**Results for crystals that contain oxygen: density, minimum direct gap, volume per atom and formation energy**

Values of density, minimum direct gap, volume per atom and formation energy for 7 crystals that contain oxygen are given below. They were calculated with the unnamed code at the r2SCAN+D3(BJ)-ATM level.

| crystal | density (g/cm³) | minimum direct gap (eV) | volume per atom (Å³) | formation energy (eV/atom) |
|---|---|---|---|---|
| ScAuO2 (P6_3/mmc) | 8.3 | 2.335 | 13.7 | −2.4548 |
| SiGeN2O (P2_1) | 3.8 | 4.558 | 12.7 | −1.2683 |
| In2O3 (Pbcn) | 7.5 | 1.620 | 12.3 | −1.8483 |
| GaInO3 (R32) | 7.0 | 2.579 | 11.1 | −1.9385 |
| NbAlO4 (Pbcn) | 5.1 | 3.325 | 10.0 | −3.0966 |
| Li2GaInO4 (C2/m) | 5.5 | 3.831 | 9.8 | −2.0685 |
| NaMgBO3 (C2/c) | 3.0 | 4.689 | 9.8 | −2.6504 |

The density and the minimum direct gap tend to move in opposite directions in this table. Compare ScAuO2 with In2O3. The density is 8.3 g/cm³ for ScAuO2 and 7.5 g/cm³ for In2O3. The minimum direct gap is 2.335 eV for ScAuO2 and 1.620 eV for In2O3, so ScAuO2 has the larger minimum direct gap despite its higher density.